**Band gap, ionisation energy and electron affinity for a set of single layers that contain nitrogen**

The following table presents calculated values of the band gap, ionisation energy and electron affinity for 6 single layers that contain nitrogen. The calculations were performed in VASP with SCAN.

```
crystal  band gap (eV)  ionisation energy (eV)  electron affinity (eV)
HfIN             1.150                    5.26                     4.1
GaN              2.617                    5.57                     2.9
AlN              3.427                    5.57                     2.1
HfBrN            2.296                    6.57                     4.3
AlBN2            3.844                    5.53                     1.7
BN               5.218                    6.05                     0.8
```

On the whole, the electron affinity is smaller where the band gap is larger. HfBrN departs from this tendency: its band gap is larger than that of HfIN (2.296 eV against 1.150 eV), yet its electron affinity is larger (4.3 eV against 4.1 eV). The band gap ranges from 1.150 eV for HfIN to 5.218 eV for BN.